# A table of computed band gaps for crystals of three elements

Computed values of the band gaps are given for 6 crystals of three elements. We used PBEsol+D3 within GPAW. The geometries come from an earlier relaxation with PBEsol. We list the mean atomic mass for reference. It derives from the formula, not from the calculations.

| crystal | structure | mean atomic mass (u) | band gap (eV) |
|---|---|---|---|
| Ga2SbAs | P-4m2 | 84.03 | 0.0 |
| Ba3SrSi8 | Cmmm | 60.36 | 0.0 |
| MgHgSe2 | P-4m2 | 95.71 | 0.6 |
| MgZnSe2 | P-4m2 | 61.91 | 1.8 |
| MgCdSe2 | P-4m2 | 73.66 | 1.4 |
| Cd3TeSe2 | Cmc2_1 | 103.80 | 0.2 |

We find no clear trend between the band gap and the mean atomic mass. Along the series MgZnSe2 1.8 eV, MgCdSe2 1.4 eV, MgHgSe2 0.6 eV, one element moves down its group. The band gap falls at each step.